### Calculated formation energy and density of states near the Fermi level for crystals of four elements

For 8 crystals of four elements I have put together the formation energy and density of states near the Fermi level below. None of these numbers are measured. They come from PBEsol calculations run in Quantum ESPRESSO 7.5.

```
crystal            formation energy (eV/atom)  DOS within 0.2 eV of the Fermi level (states/eV per atom)
Ga2In2GeTe5 (R3m)                     -0.2119                                                      0.401
Nb2WCN2 (P3m1)                        -0.9155                                                      0.197
GaIn2SbN2 (Imm2)                       0.0368                                                      0.163
TiAlCoPt (P4mm)                       -0.6926                                                      0.841
HgSnTeSe (P4/mmm)                     -0.2339                                                      0.362
Zr3HfAl2C2 (P3m1)                     -0.7231                                                      0.326
Al4NiCu2Ag (Pmmm)                     -0.2509                                                      0.223
ZrNb2MoN4 (P-6m2)                     -1.2223                                                      0.381
```

GaIn2SbN2 has the highest formation energy in the table, at 0.0368 eV/atom. The lowest formation energy belongs to ZrNb2MoN4, at -1.2223 eV/atom. Knowing the formation energy of a crystal here tells you little about its density of states near the Fermi level.